This table covers 6 crystals that contain sulfur. Its columns give the band gap, effective electron mass and effective hole mass. The numbers come from LDA calculations run in ABINIT. Before these calculations, the structures were relaxed. The method used for that step was PBE+D3(BJ).

```json
[
  {"crystal": "SiS2 (Ibam)", "band gap (eV)": 2.4, "electron mass (mₑ)": 0.87, "hole mass (mₑ)": 1.449},
  {"crystal": "PtSnS4 (P-3m1)", "band gap (eV)": 0.4, "electron mass (mₑ)": 0.39, "hole mass (mₑ)": 1.361},
  {"crystal": "WMoS4 (P-6m2)", "band gap (eV)": 0.7, "electron mass (mₑ)": 0.53, "hole mass (mₑ)": 0.669},
  {"crystal": "WS2 (P6_3/mmc)", "band gap (eV)": 0.8, "electron mass (mₑ)": 0.49, "hole mass (mₑ)": 0.631},
  {"crystal": "HfS2 (CdI2 type)", "band gap (eV)": 0.7, "electron mass (mₑ)": 0.53, "hole mass (mₑ)": 0.623},
  {"crystal": "PtSnS4 (P2/m)", "band gap (eV)": 0.6, "electron mass (mₑ)": 0.46, "hole mass (mₑ)": 0.458}
]
```

Which crystal has the largest band gap? The answer is SiS2, with 2.4 eV. The smallest band gap is found for PtSnS4 (P-3m1), with 0.4 eV. The band gap and the effective electron mass tend to move together. Where the band gap is larger, the effective electron mass is usually larger too. A few crystals may not follow this. The trend has exceptions, and WS2 and WMoS4 are one example. WS2 has a larger band gap than WMoS4 (0.8 eV versus 0.7 eV). Still, the effective electron mass of WS2 is smaller (0.49 mₑ versus 0.53 mₑ).